Computed minimum direct gap and effective hole mass for a set of crystals of four elements

For 9 crystals of four elements, the minimum direct gap and effective hole mass listed here were calculated with MS2, using VASP. The crystal structures had been relaxed with r2SCAN before these calculations. As for the mean atomic mass, it follows from the formula and involves no calculation.

```
crystal,minimum direct gap (eV),hole mass (mₑ),mean atomic mass (u)
RbSn2Sb3O12 (R-3),2.2,6.2,48.9
ZrHfGe2O8 (Pm),4.4,2.3,45.2
ZrHf2TiO8 (C2/m),2.9,2.1,52.0
Rb2KAsF6 (Fm-3m),4.8,2.1,39.9
Li4TiCO6 (C2),4.6,2.0,15.3
NaLiB2C2 (P-6m2),1.4,1.3,12.6
MgPbSeS (P-6m2),1.3,0.3,85.6
Cs2Pb2Br3Cl3 (Pmm2),2.0,0.2,102.6
Cs2Sn2Br3Cl3 (Pmm2),1.0,0.1,84.9
```

With 6.2 mₑ, RbSn2Sb3O12 has the largest effective hole mass in the table, and Cs2Sn2Br3Cl3 has the smallest, at 0.1 mₑ. Crystals with a larger minimum direct gap mostly have a larger effective hole mass as well. Against this tendency, Li4TiCO6 has a larger minimum direct gap than RbSn2Sb3O12 (4.6 eV against 2.2 eV) but a smaller effective hole mass (2.0 mₑ against 6.2 mₑ). Splitting the table, the 4 crystals that contain oxygen average 3.1 mₑ in effective hole mass, and the rest 0.8 mₑ.